Results for crystals of four elements: minimum direct gap and effective hole mass

Calculations with AM05 in SIESTA give the minimum direct gap and effective hole mass listed below for 9 crystals of four elements. Prior to the calculations, each crystal structure had been relaxed with PBE. The mean atomic masses are obtained from the formulas, not from the calculations.

<table>
<tr><th>crystal</th><th>structure</th><th>minimum direct gap (eV)</th><th>hole mass (mₑ)</th><th>mean atomic mass (u)</th></tr>
<tr><td>Cs2GePbI6</td><td>P4/mmm</td><td>0.846</td><td>0.107</td><td>130.71</td></tr>
<tr><td>Al2GaIn2P5</td><td>Cm</td><td>1.614</td><td>0.246</td><td>50.82</td></tr>
<tr><td>B3SbAsP</td><td>P3m1</td><td>1.467</td><td>0.262</td><td>43.35</td></tr>
<tr><td>Ge3SnTe3Se</td><td>Cm</td><td>0.568</td><td>0.281</td><td>99.80</td></tr>
<tr><td>YSc2InN4</td><td>Pmm2</td><td>0.890</td><td>0.368</td><td>43.71</td></tr>
<tr><td>Y2Sc3AlN6</td><td>P3m1</td><td>1.696</td><td>0.480</td><td>35.31</td></tr>
<tr><td>Sc3AlIn2N6</td><td>P3m1</td><td>1.609</td><td>0.856</td><td>39.63</td></tr>
<tr><td>Ba2TiSnO6</td><td>P4/mmm</td><td>1.793</td><td>1.132</td><td>53.72</td></tr>
<tr><td>Mg2ZnGeO4</td><td>P4mm</td><td>1.733</td><td>1.474</td><td>31.33</td></tr>
</table>

As a general tendency, the effective hole mass is larger where the minimum direct gap is larger. One exception concerns Al2GaIn2P5 and YSc2InN4. The minimum direct gap is larger for Al2GaIn2P5 (1.614 eV) than for YSc2InN4 (0.890 eV), while the effective hole mass of Al2GaIn2P5, at 0.246 mₑ, is smaller than that of YSc2InN4, at 0.368 mₑ. The effective hole mass ranges from 0.107 mₑ for Cs2GePbI6 to 1.474 mₑ for Mg2ZnGeO4.